**Computed change in volume per atom and distance to the site's neighbours of point defects in crystals that contain arsenic**

The table lists the change in volume per atom and distance to the site's neighbours of 9 point defects in crystals that contain arsenic, calculated with r2SCAN in the unnamed code.

```json
[
  {"crystal": "RbSn2AsBr2", "crystal structure": "P-6m2", "defect": "Te-doped, cell of 24 atoms", "change in volume (%)": 0.3, "mean distance to neighbours (Å)": 3.3667},
  {"crystal": "AlInAs2", "crystal structure": "I-42d", "defect": "10% Pb", "change in volume (%)": 1.2, "mean distance to neighbours (Å)": 2.7875},
  {"crystal": "InAs", "crystal structure": "wurtzite", "defect": "6.25% Si", "change in volume (%)": -0.3, "mean distance to neighbours (Å)": 2.5715},
  {"crystal": "RbZn4As3", "crystal structure": "P4/mmm", "defect": "12.5% Ga", "change in volume (%)": 2.0, "mean distance to neighbours (Å)": 2.5653},
  {"crystal": "TaNb3AsP3", "crystal structure": "Pmm2", "defect": "8.33% S", "change in volume (%)": -0.2, "mean distance to neighbours (Å)": 2.5502},
  {"crystal": "Al4SbAs3", "crystal structure": "P-42m", "defect": "6.25% Si, +1.5% biaxial strain in the (001) plane", "change in volume (%)": -0.4, "mean distance to neighbours (Å)": 2.4873},
  {"crystal": "MgRh6As4", "crystal structure": "P-6m2", "defect": "Ni-doped, cell of 33 atoms", "change in volume (%)": -0.6, "mean distance to neighbours (Å)": 2.4109},
  {"crystal": "Ga2InAs2P", "crystal structure": "P3m1", "defect": "Si-doped, cell of 24 atoms", "change in volume (%)": 0.2, "mean distance to neighbours (Å)": 2.3686},
  {"crystal": "RbCd4As3", "crystal structure": "R-3m", "defect": "8.33% C", "change in volume (%)": -2.4, "mean distance to neighbours (Å)": 2.2440}
]
```

Where the change in volume per atom is larger, the distance to the site's neighbours is usually larger too. Take RbZn4As3 with 12.5% Ga and Te-doped RbSn2AsBr2. The change in volume per atom of RbZn4As3 with 12.5% Ga is larger, 2.0 % against 0.3 %, but its distance to the site's neighbours, 2.5653 Å, is smaller than that of Te-doped RbSn2AsBr2, 3.3667 Å. RbZn4As3 with 12.5% Ga shows the largest change in volume per atom in the table (2.0 %), while RbCd4As3 with 8.33% C shows the smallest change in volume per atom (-2.4 %).